We calculated the ionisation energy, minimum direct gap and electron affinity of 9 films with (11-20) faces that contain fluorine with HSE06@PBE in GPAW. The table gives the values. All structures used here had first been relaxed with PBE.

```
crystal	crystal structure	film	ionisation energy (eV)	minimum direct gap (eV)	electron affinity (eV)
CsBiF6(11-20)	R-3	8.2 Å	11.501	5.19	6.31
KYF4(11-20)	–	8 Å, K at the surface	9.427	8.46	0.98
Ca2NF(11-20)	R-3m	7.1 Å	3.586	1.85	1.79
BaSrF4(11-20)	R-3m	8.6 Å	8.258	7.47	0.79
LuF3(11-20)	P-3m1	7.7 Å	10.934	9.38	1.55
SrPbF4(11-20)	R-3m	4.2 Å	7.874	6.67	1.32
Cs2IF(11-20)	R-3m	7.2 Å	5.621	4.18	1.47
Cs2HF(11-20)	R-3m	8.8 Å	3.781	3.17	0.66
Li2HfF6(11-20)	P-31m	7.5 Å	9.426	6.79	2.64
```

LuF3(11-20) gave the largest minimum direct gap of all the crystals listed (9.38 eV), and Ca2NF(11-20) gave the smallest minimum direct gap (1.85 eV). On the whole, the minimum direct gap was larger where the ionisation energy was higher, although the tendency was not strict. CsBiF6(11-20) did not follow this tendency. Its ionisation energy was higher than that of BaSrF4(11-20) (11.501 eV against 8.258 eV), yet its minimum direct gap was smaller, at 5.19 eV against 7.47 eV.